Young's modulus and minimum optical phonon frequency, calculated for crystals that contain barium

For 10 crystals that contain barium, Young's modulus and minimum optical phonon frequency were calculated with PET-MAD-S 1.6+D3(BJ) in UPET, and the table gives the results.

```
crystal             Young's modulus (GPa)  min. optical phonon at Γ (cm⁻¹)
Ba2TiPbO6 (Fm-3m)                  229.88                               79
BaSr3F8 (R-3m)                      84.87                               58
BaScGeH (P-6m2)                     80.02                               46
BaLiTeF (P4/nmm)                    63.36                               73
Ba3CaH8 (Pm-3m)                     62.39                               94
Ba2SnPbF8 (P4mm)                    52.09                               40
BaSrBi (Imm2)                       44.72                               41
Rb2BaZnF6 (P4/mmm)                  41.62                             -183
BaPbF4 (P4/nmm)                     41.34                               30
Ba3CaCl8 (Pm-3m)                    33.68                               27
```

Broadly, minimum optical phonon frequency rises with Young's modulus. The tendency fails for BaSr3F8 and Ba3CaH8: Young's modulus 84.87 GPa against 62.39 GPa, minimum optical phonon frequency 58 cm⁻¹ against 94 cm⁻¹. The crystal with the higher Young's modulus, BaSr3F8, has the lower minimum optical phonon frequency. The minimum optical phonon frequency is highest for Ba3CaH8 and lowest for Rb2BaZnF6. Rb2BaZnF6 and BaPbF4 match in Young's modulus (41.62 GPa against 41.34 GPa) but not in minimum optical phonon frequency (-183 cm⁻¹ against 30 cm⁻¹).

A negative frequency in the table stands for an imaginary mode, which means the structure is unstable as given.